Below are calculated formation energy, mean nearest-neighbour distance and density for 8 crystals of space group Cm. The values come from PBEsol calculations run in VASP. No calculation is involved in the mean atomic mass. It is fixed by the formula.

\begin{tabular}{lrrrr}
\hline
crystal & formation energy (eV/atom) & mean atomic mass (u) & mean nearest-neighbour distance (Å) & density (g/cm³) \\
\hline
Bi2Sb2P3Cl3 & -0.06 & 86.1 & 2.517 & 5.0 \\
SiSn4Pb3 & 0.22 & 140.6 & 2.767 & 6.7 \\
Al2GaInSbAsP2 & -0.25 & 62.1 & 2.462 & 4.3 \\
AlB5P2N4 & -0.56 & 16.6 & 1.524 & 2.5 \\
Al2B3SbN4 & -0.58 & 26.4 & 1.675 & 4.3 \\
GaIn2N3 & -0.18 & 56.9 & 2.026 & 6.7 \\
Zn4TeS3 & -0.65 & 60.7 & 2.362 & 4.7 \\
GaIn2Sb3 & -0.08 & 110.8 & 2.724 & 5.7 \\
\hline
\end{tabular}

Mean atomic mass and mean nearest-neighbour distance put the crystals in the same order throughout.